The table gives calculated values of the maximum gap near the Fermi level and maximum atomic spin moment for 6 tin-doped crystals that contain oxygen. The calculations were done in the unnamed plane-wave code with HSE06. A separate method, r2SCAN, was used to relax the crystal structures before these calculations were made.

```json
[
  {"crystal": "Nb2O5", "crystal structure": "Pbam", "defect": "Sn-doped, cell of 28 atoms", "max. gap near the Fermi level (eV)": 2.125, "max. spin moment of an atom (μB)": 0.72},
  {"crystal": "YAlO3", "crystal structure": "R32", "defect": "Sn-doped, cell of 40 atoms", "max. gap near the Fermi level (eV)": 2.746, "max. spin moment of an atom (μB)": 0.16},
  {"crystal": "Ca2Nb2O7", "crystal structure": "Fd-3m", "defect": "Sn-doped, cell of 44 atoms", "max. gap near the Fermi level (eV)": 3.067, "max. spin moment of an atom (μB)": 0.25},
  {"crystal": "LuVO4", "crystal structure": "I4_1/a", "defect": "Sn-doped, cell of 24 atoms", "max. gap near the Fermi level (eV)": 3.488, "max. spin moment of an atom (μB)": 0.27},
  {"crystal": "GaBO3", "crystal structure": "R-3c", "defect": "Sn-doped, cell of 40 atoms", "max. gap near the Fermi level (eV)": 3.713, "max. spin moment of an atom (μB)": 0.22},
  {"crystal": "ScNbO4", "crystal structure": "P2/c", "defect": "Sn-doped, cell of 48 atoms", "max. gap near the Fermi level (eV)": 4.345, "max. spin moment of an atom (μB)": 0.36}
]
```

Of the crystals in the table, Sn-doped ScNbO4 has the largest maximum gap near the Fermi level, at 4.345 eV, and Sn-doped Nb2O5 has the smallest maximum gap near the Fermi level, at 2.125 eV. Comparing the maximum atomic spin moment with the maximum gap near the Fermi level does not show a clear pattern in this table.